### Calculated band gaps of crystals of space group P2_13 that contain oxygen

Calculated band gaps are tabulated for 6 crystals of space group P2_13 that contain oxygen. Calculations were done with HSE06 in VASP. The geometries used here come from an earlier relaxation with PBEsol. Mean atomic masses are taken from the formulas, not from the calculations.

```
crystal  band gap (eV)  mean atomic mass (u)
HfSO             3.956                    76
ZrSO             3.553                    46
ZrSeO            2.951                    62
TiSO             2.357                    32
GeSeO            0.000                    56
MoSeO            0.000                    64
```

A steady rise in band gap is seen as one element moves down its group: TiSO 2.357 eV, ZrSO 3.553 eV, HfSO 3.956 eV. No clear relation between the mean atomic mass and the band gap is seen in this table.